### Computed density and volume per atom for a set of crystals of three elements

Calculations with PW91 in SIESTA provided the density and volume per atom of 9 crystals of three elements, which are presented in the following table. The mean atomic mass is determined by the formula of each crystal and is therefore independent of the calculations.

<table>
<tr><th>crystal</th><th>structure</th><th>density (g/cm³)</th><th>volume per atom (Å³)</th><th>mean atomic mass (u)</th></tr>
<tr><td>AlIn4Sb5</td><td>I-4</td><td>5.1</td><td>35.423</td><td>110</td></tr>
<tr><td>Cd4Se3S</td><td>R3m</td><td>5.2</td><td>28.849</td><td>90</td></tr>
<tr><td>SrZn2Sb2</td><td>P-3m1</td><td>5.5</td><td>28.056</td><td>92</td></tr>
<tr><td>SrSnS2</td><td>Pmm2</td><td>4.2</td><td>26.767</td><td>68</td></tr>
<tr><td>In2PN</td><td>P3m1</td><td>5.3</td><td>21.401</td><td>69</td></tr>
<tr><td>Zr2TlC</td><td>P6_3/mmc</td><td>8.8</td><td>18.798</td><td>100</td></tr>
<tr><td>Ni2SiGe</td><td>P2_1/m</td><td>6.9</td><td>13.092</td><td>55</td></tr>
<tr><td>YSbO4</td><td>P2/c</td><td>5.8</td><td>13.004</td><td>46</td></tr>
<tr><td>HfPbO4</td><td>P-4m2</td><td>9.8</td><td>12.683</td><td>75</td></tr>
</table>

For most pairs of crystals in the table, the one with the higher density has the smaller volume per atom. One departure from the trend concerns Cd4Se3S and SrSnS2. With 5.2 g/cm³ against 4.2 g/cm³, Cd4Se3S has the higher density, but its volume per atom (28.849 Å³) is larger than that of SrSnS2 (26.767 Å³). Although Cd4Se3S has the larger volume per atom, it is the denser of the two. This follows from the mean atomic mass, which is 90 u for Cd4Se3S against 68 u for SrSnS2. A further exception concerns Zr2TlC and YSbO4: Zr2TlC has the higher density (8.8 g/cm³ against 5.8 g/cm³), yet its volume per atom is larger than that of YSbO4 (18.798 Å³ against 13.004 Å³). The larger volume per atom of Zr2TlC is outweighed by the mass of its atoms, which average 100 u against 46 u for YSbO4. For this reason Zr2TlC is the denser crystal.